**Calculated density and maximum zone-centre phonon frequency without LO shift of crystals that contain platinum**

This table holds calculated values of the density and maximum zone-centre phonon frequency without LO shift for 13 crystals that contain platinum, obtained with EAM in LAMMPS 22 Jul 2025.

```
crystal       structure  density (g/cm³)  max. phonon at Γ, no LO shift (cm⁻¹)
AgAuPt2            P2/m            18.53                                   193
AgPt               R-3m            16.43                                   186
FeCoPt2          P4/mmm            16.30                                   240
CoCu3Pt3           Imm2            15.31                                   251
Fe3Ni4Pd2Pt3       Pmm2            13.23                                   277
FeNi2Pt            Imma            13.14                                   281
Ag4Pt              Immm            12.87                                   182
Fe2Co2NiPt         Amm2            11.62                                   324
Fe5Co4Ni3Pt2       P4mm            11.16                                   291
Fe2Ni8PdPt         P2/m            10.63                                   300
Fe2Ni9Pt         P4/mmm            10.35                                   309
AlPtMo6            Pm-3            10.21                                   332
Fe9NiPdPt          Amm2             9.90                                   267
```

AgAuPt2 has the highest density in the table, 18.53 g/cm³, and Fe9NiPdPt has the lowest, 9.90 g/cm³. In most cases, a crystal with a higher density has a lower maximum zone-centre phonon frequency without LO shift.

Compared with Fe9NiPdPt, Fe2Co2NiPt has a higher density, 11.62 g/cm³ against 9.90 g/cm³, but a maximum zone-centre phonon frequency without LO shift that is higher, 324 cm⁻¹ against 267 cm⁻¹. The mean density is 15.94 g/cm³ among the 3 crystals that contain silver and 12.19 g/cm³ among the others.